## The density, volume per atom, Debye temperature and lattice parameter c of crystals of space group P4_2/mmc

We calculated the density, volume per atom, Debye temperature and lattice parameter c for 6 crystals of space group P4_2/mmc with PBE in VASP, and the results are listed below.

| crystal | density (g/cm³) | volume per atom (Å³) | elastic Debye temperature (K) | c (Å) |
|---|---|---|---|---|
| SrLiN | 3.286 | 18.287 | 369.4 | 7.100 |
| SrInN | 5.275 | 22.713 | 281.2 | 7.217 |
| SrAgN | 5.740 | 20.202 | 297.1 | 7.212 |
| PdS | 5.970 | 19.259 | 236.3 | 6.148 |
| SrHgN | 7.416 | 22.556 | 195.7 | 7.151 |
| PdO | 7.879 | 12.900 | 303.5 | 5.403 |

The Debye temperature runs from 195.7 K for SrHgN up to 369.4 K for SrLiN. As a general tendency, the volume per atom is smaller where the Debye temperature is higher. Here is one case that does not fit: the Debye temperature is 369.4 K for SrLiN and 303.5 K for PdO, while the volume per atom is 18.287 Å³ for SrLiN and 12.900 Å³ for PdO, so SrLiN has the larger volume per atom of the two. As a rule, PBE gives slightly larger volumes than measured. The densities are then slightly lower than measured.